For 10 bismuth-doped crystals that contain oxygen we calculated the maximum gap near the Fermi level and substitution energy with r2SCAN, using VASP 6.6.1, and the results are collected in the table below.

| crystal | crystal structure | defect | max. gap near the Fermi level (eV) | substitution energy (eV) |
|---|---|---|---|---|
| LaAlO3 | R-3c | Bi-doped, cell of 40 atoms | 3.3 | 9.5 |
| YScSi2O7 | C2 | Bi-doped, cell of 33 atoms | 2.9 | 8.4 |
| MnAl2O4 | spinel | Bi-doped, cell of 56 atoms | 2.9 | 6.6 |
| SrTiO3 | cubic perovskite | Bi-doped, cell of 40 atoms | 2.5 | 6.3 |
| Mg2ZnCdO4 | Pmm2 | Bi-doped, cell of 32 atoms | 2.1 | 3.5 |
| GeNi2O4 | spinel | Bi-doped, cell of 28 atoms | 1.7 | 3.5 |
| GeSnO4 | Cmmm | Bi-doped, cell of 24 atoms | 0.8 | 3.2 |
| SnPb3O6 | R-3 | Bi-doped, cell of 40 atoms | 0.7 | 2.6 |
| Ca3GeO | Imma | Bi-doped, cell of 30 atoms | 0.4 | -0.1 |
| Pb3O4 | Pbam | Bi-doped, cell of 28 atoms | 0.2 | 0.3 |

The largest maximum gap near the Fermi level in the table belongs to Bi-doped LaAlO3, at 3.3 eV, while Bi-doped Pb3O4 has the smallest, at 0.2 eV. The substitution energy and the maximum gap near the Fermi level broadly rise together: a higher substitution energy usually comes with a larger maximum gap near the Fermi level. Bi-doped Pb3O4 and Bi-doped Ca3GeO go against this tendency: with a substitution energy of 0.3 eV, Bi-doped Pb3O4 exceeds Bi-doped Ca3GeO (-0.1 eV) in this respect, yet its maximum gap near the Fermi level, 0.2 eV, is smaller than that of Bi-doped Ca3GeO, 0.4 eV. For the 3 crystals that contain germanium, the mean maximum gap near the Fermi level comes to 1.0 eV, and for the rest it comes to 2.1 eV.

All defects are taken as neutral, with energies referred to atoms exchanged with the pure elements.